### Results for crystals that contain antimony: Young's modulus and volume per atom

Below are Young's modulus and volume per atom of 17 crystals that contain antimony. All values come from PET-OMAD-S calculations run in UPET.

| crystal | Young's modulus (GPa) | volume per atom (Å³) |
|---|---|---|
| Na3SbSe4 (I-43m) | 18.77 | 25.38 |
| AlSb (NiAs type) | 47.40 | 23.07 |
| LiSbTe2 (R-3m) | 53.19 | 27.31 |
| GaInSb2 (R3m) | 58.54 | 31.58 |
| Al2GaInSb4 (P-42m) | 66.74 | 30.23 |
| AlGa2Sb3 (I-4m2) | 68.91 | 28.72 |
| Ag2SbPS4 (C2/m) | 75.53 | 18.48 |
| Al2SbAs (Cm) | 80.53 | 25.86 |
| Al3GaSb2AsP (Pm) | 81.49 | 24.99 |
| AlGa6Sb2As5 (Cm) | 85.60 | 24.30 |
| Al8Sb3As2P3 (Pm) | 86.22 | 24.04 |
| AlGa3SbAs3 (Cm) | 87.77 | 24.16 |
| Al5SbAs3P (Cm) | 89.46 | 23.46 |
| Al3Ga3Sb2P4 (Cm) | 96.05 | 22.71 |
| MgSb2O6 (C2/m) | 120.92 | 12.50 |
| Al2In3SbN4 (Cm) | 127.34 | 16.03 |
| NbRuSb (half-Heusler) | 163.50 | 19.12 |

Of all entries, NbRuSb has the highest Young's modulus at 163.50 GPa, while Na3SbSe4 has the lowest at 18.77 GPa. The volume per atom tends to fall as the Young's modulus rises, with some exceptions. Al2SbAs and AlSb run against this: Al2SbAs has the higher Young's modulus (80.53 GPa against 47.40 GPa), yet its volume per atom is larger, 25.86 Å³ against 23.07 Å³.